**Values of band gaps across crystals of space group R3m**

Using VASP at the HSE03 level, we calculated the band gaps of 9 crystals of space group R3m. The table summarizes the results. The structures used here were obtained from an earlier relaxation with PBE. The mean atomic mass is not a calculated result but follows from the chemical formula.

```
crystal    band gap (eV)  mean atomic mass (u)
Al3In2Bi5          0.000                135.55
HgZnTe2            0.435                130.29
Al3In2Sb5          0.952                 91.94
MgZnTe2            1.940                 86.22
Al3In2As5          1.147                 68.52
Ga3AlAs4           1.109                 66.98
AlBSbAs            1.173                 58.62
Al3In2P5           1.857                 46.55
LiCuHBr            3.515                 37.85
```

With 3.515 eV, LiCuHBr shows the largest band gap. Al3In2Bi5 shows the smallest, with 0.000 eV. In most cases, the mean atomic mass is lower where the band gap is larger. Compared with Ga3AlAs4, MgZnTe2 has a larger band gap, 1.940 eV against 1.109 eV, and nevertheless a higher mean atomic mass, 86.22 u against 66.98 u. A mean band gap of 1.040 eV is found for the 6 crystals that contain aluminium, against 1.963 eV for all others. The band gap drops steadily as one element descends its group: Al3In2P5 1.857 eV, Al3In2As5 1.147 eV, Al3In2Sb5 0.952 eV, Al3In2Bi5 0.000 eV.